For 6 crystals that contain iron, the mean nearest-neighbour distance, formation energy and density of states near the Fermi level were calculated with PBEsol in the unnamed plane-wave code, and the results are collected in the following table.

| crystal | structure | mean nearest-neighbour distance (Å) | formation energy (eV/atom) | DOS within 0.2 eV of the Fermi level (states/eV per atom) |
|---|---|---|---|---|
| La2ScFeO6 | P4/mmm | 2.0760 | -2.9197 | 0.391 |
| BiFeO3 | R3m | 1.9862 | -1.2039 | 0.552 |
| Fe5Co4Ni | P4/mmm | 2.4234 | 0.0002 | 0.955 |
| Fe4Co | C2/c | 2.3666 | 0.0081 | 1.304 |
| MnFe3 | Pmma | 2.3850 | 0.0484 | 1.152 |
| MnFe2 | P-3m1 | 2.3923 | 0.0699 | 1.185 |

The values of the density of states near the Fermi level extend from 0.391 states/eV per atom, obtained for La2ScFeO6, up to 1.304 states/eV per atom, obtained for Fe4Co. As a rule, though not without exceptions, the crystals with the higher densities of states near the Fermi level are also those with the higher formation energies. The tendency does not hold for Fe4Co and MnFe3. Here Fe4Co has the higher density of states near the Fermi level (1.304 states/eV per atom, against 1.152 states/eV per atom for MnFe3), but its formation energy, 0.0081 eV/atom, is lower than the 0.0484 eV/atom found for MnFe3.